# Table of calculated mean nearest-neighbour distance, bulk modulus and Poisson's ratio for crystals that contain bromine

The following table summarizes the mean nearest-neighbour distance, bulk modulus and Poisson's ratio calculated for 6 crystals that contain bromine, where every calculation used LAK in VASP 6.6.1.

```
crystal           mean nearest-neighbour distance (Å)  bulk modulus (GPa)  Poisson's ratio
Li2IBr (P4/mmm)                                  2.90               23.39           0.2501
Li4I3Br (Pm-3m)                                  2.99               21.56           0.2498
Li4IBr3 (Pm-3m)                                  2.85               25.72           0.2496
LiBr (rock salt)                                 2.75               28.26           0.2411
NaBr (rock salt)                                 2.94               35.33           0.2394
Na2BrCl (P4/mmm)                                 2.86               54.30           0.2323
```

The highest Poisson's ratio in the table is found for Li2IBr, at 0.2501, and the lowest for Na2BrCl, at 0.2323. Across the table, the bulk modulus generally runs opposite to the Poisson's ratio: where the Poisson's ratio is higher, the bulk modulus is usually lower. This trend does not hold for every pair, however. Of Li2IBr and Li4I3Br, Li2IBr has the higher Poisson's ratio (0.2501 against 0.2498), yet its bulk modulus (23.39 GPa) is higher than that of Li4I3Br (21.56 GPa). The 3 crystals that contain iodine have a mean Poisson's ratio of 0.2498, while the remaining ones average 0.2376.